### Computed band gap and formation energy for crystals that contain gallium

We ran PBEsol calculations in Quantum ESPRESSO for 10 crystals that contain gallium. The table shows the resulting band gap and formation energy. Unlike the other columns, the mean atomic mass follows directly from the formula.

\begin{tabular}{lrrrr}
\hline
crystal & structure & band gap (eV) & formation energy (eV/atom) & mean atomic mass (u) \\
\hline
Ga3InSb2As2 & Pm & 0.00 & -0.160 & 90 \\
Ga3SbP2 & P2/m & 0.00 & 0.024 & 65 \\
GaAs2N3 & Pm & 0.00 & 0.249 & 44 \\
Ga3InSb4 & R3m & 0.00 & -0.097 & 101 \\
AlGa3SbN3 & Pmm2 & 0.00 & -0.467 & 50 \\
Ga2In3As4P & R3m & 0.00 & -0.224 & 81 \\
Ga4InAs5 & I-4 & 0.22 & -0.285 & 77 \\
Sc4GaN5 & I4/m & 0.51 & -1.675 & 32 \\
AlGa4As4P & R3m & 0.78 & -0.349 & 64 \\
YScGa2N4 & I-4 & 2.49 & -1.047 & 41 \\
\hline
\end{tabular}

The formation energy is highest for GaAs2N3, with 0.249 eV/atom, and lowest for Sc4GaN5, with -1.675 eV/atom. In most cases, the crystal with the larger band gap has the lower formation energy.

Compare Ga4InAs5 and AlGa3SbN3. Ga4InAs5 has a larger band gap (0.22 eV, against 0.00 eV for AlGa3SbN3), but a higher formation energy (-0.285 eV/atom, against -0.467 eV/atom). For the 4 crystals that contain nitrogen, the formation energy averages -0.735 eV/atom. The remaining crystals average -0.182 eV/atom.